In this exercise we look at 9 films that contain nitrogen. Their minimum direct gap, electron affinity and ionisation energy were calculated with r2SCAN, using VASP 6.6.1, and are listed in the table. Structures were not relaxed with the method used here but earlier, with PBEsol.

```
crystal          crystal structure                     film  minimum direct gap (eV)  electron affinity (eV)  ionisation energy (eV)
AlN(110)               zinc blende                   13.9 Å                     3.37                     2.6                     5.9
Ge2N2O(110)                 Cmc2_1                   19.7 Å                     2.66                     4.3                     6.9
Ga2PN(11-20)                  P3m1                    3.5 Å                     2.60                     3.1                     5.7
AlB2N3(100)                  I-4m2                    8.1 Å                     1.80                     3.8                     5.6
YScN2(11-20)                     –   8 Å, Sc at the surface                     1.48                     1.6                     3.1
ZnCd3Ge4N8(010)                  –  14 Å, Zn at the surface                     1.39                     4.9                     6.3
Ta2SbN5(001)                     –  10 Å, Sb at the surface                     0.86                     4.4                     5.2
AlWN2(11-20)                  P3m1                    5.9 Å                     0.50                     3.4                     3.9
Sc2InN3(10-10)               P-3m1                    8.4 Å                     0.43                     3.3                     3.7
```

On the whole, the minimum direct gap is larger where the ionisation energy is higher. The tendency does not hold for ZnCd3Ge4N8(010) and Ga2PN(11-20): ZnCd3Ge4N8(010) has the higher ionisation energy, 6.3 eV against 5.7 eV, but a smaller minimum direct gap, 1.39 eV against 2.60 eV.

Another case to look at is Ta2SbN5(001) compared with YScN2(11-20). Although Ta2SbN5(001) has the higher ionisation energy of the two, at 5.2 eV against 3.1 eV, its minimum direct gap is smaller: 0.86 eV for Ta2SbN5(001), 1.48 eV for YScN2(11-20). Looking at the ionisation energy column, the highest value belongs to Ge2N2O(110) (6.9 eV) and the lowest to YScN2(11-20) (3.1 eV).